Results for crystals of three elements: band gaps

We calculated the band gaps of 18 crystals of three elements with PBE+D3(BJ), using GPAW, and collect the values below. Structures used here come from earlier relaxations with r2SCAN. Unlike the other columns, the mean atomic mass comes from the formula and not from the calculations.

```
crystal,mean atomic mass (u),band gap (eV)
ZnSiO3 (Cm),28.29,0.85
Zn4Se3S (Cc),66.31,1.43
Cu4SnAs4 (P-43m),74.73,0.00
SrZn2Sb2 (P-3m1),92.38,0.00
SrIn2Si2 (I4/mmm),74.69,0.00
SrAg2Si2 (I4/mmm),71.91,0.00
MgHgSe2 (R3m),95.71,0.36
Cd5PbS6 (Cm),80.13,1.08
SiGeO4 (I-4),27.45,4.92
GeTe2O6 (P2_1/c),47.09,3.98
Si2GeSn (R3m),61.88,0.00
Cd2TeSe (P-4m2),107.85,0.46
Mg3CdO4 (Pm-3m),31.17,1.16
MgSiO3 (R3c),20.08,5.59
In3Sb2As (Imm2),110.48,0.00
Ga4BiAs3 (Pmm2),89.08,0.00
ZnBe2Cl6 (C222),32.90,4.78
GePb4C3 (Amm2),117.18,0.00
```

- Averaged over the 5 crystals that contain oxygen, the band gap is 3.30 eV. The remaining crystals average 0.62 eV.
- As the mean atomic mass grows, the band gap tends to fall, though not in every case.
- Cd2TeSe and SrIn2Si2 go against this tendency. Cd2TeSe has the higher mean atomic mass (107.85 u against 74.69 u), yet its band gap, 0.46 eV, is larger than that of SrIn2Si2, 0.00 eV.